**Computed distance to the site's neighbours and change in volume per atom of selected point defects in crystals that contain niobium**

Using SevenNet-0 in SevenNet, I worked out the distance to the site's neighbours and change in volume per atom for 12 point defects in crystals that contain niobium, and these calculated values make up the table below.

```
crystal    crystal structure                                            defect  mean distance to neighbours (Å)  change in volume (%)
NaNbSe2             P6_3/mmc  25% Ba, +1.2% biaxial strain in the (0001) plane                            3.224                   2.6
SrNb2PbO6             P4/mmm                        In-doped, cell of 40 atoms                            2.997                  -0.1
Nb                       bcc                        Hf-doped, cell of 32 atoms                            2.924                   0.4
TiNbSi2                 Immm   25% As, +0.5% biaxial strain in the (001) plane                            2.811                  -0.3
Ta4Nb2N3                C2/m                                            25% Sb                            2.639                   5.6
KNbO3                    R3m                                          16.7% Cl                            2.597                  10.3
TaNbWP3                 P3m1                         V-doped, cell of 24 atoms                            2.444                  -1.3
NbN                  WC type                        Cl-doped, cell of 36 atoms                            2.429                   1.9
TaNb3C4                Pm-3m                        Zr-doped, cell of 32 atoms                            2.301                   1.0
NbC                rock salt                                          6.25% Sn                            2.278                   0.9
TaNbVN3                 P3m1                        Na-doped, cell of 24 atoms                            2.277                  -0.4
LaYNb2O8                  C2                                            25% Zr                            2.038                   0.7
```

Knowing the distance to the site's neighbours of a crystal in this table does not say much about its change in volume per atom.